# Computed volume per atom and Poisson's ratio for crystals of four elements

The volume per atom and Poisson's ratio in this table rest on calculations with PET-OMat-S in UPET 0.3.1 and cover 14 crystals of four elements.

| crystal | volume per atom (Å³) | Poisson's ratio |
|---|---|---|
| NbVBi2O8 (I-4m2) | 15.5 | 0.3669 |
| AlIn3SbN3 (Pm) | 17.8 | 0.3028 |
| HfVSiC (P4/mmm) | 14.4 | 0.2934 |
| GaB3SbN3 (R3m) | 15.5 | 0.2909 |
| ZnInAsSe (R3m) | 26.9 | 0.2902 |
| TaCoNiRu (Pmmm) | 13.1 | 0.2868 |
| Ga2In2Sb3As (Cm) | 31.4 | 0.2703 |
| Ga3InSbP3 (Pmm2) | 24.1 | 0.2579 |
| GeSn4PbTe6 (C2/m) | 32.4 | 0.2558 |
| HfCr2AlN4 (P2/m) | 9.5 | 0.2400 |
| Bi2Sb2Te3Se3 (Cm) | 33.5 | 0.2351 |
| TaNb2VN4 (P-6m2) | 10.5 | 0.2299 |
| SrMgZnN2 (P2/c) | 14.3 | 0.2148 |
| Ba2MnHgO4 (P4/mmm) | 19.6 | 0.2036 |

The Poisson's ratio and the volume per atom show no clear relation in this table.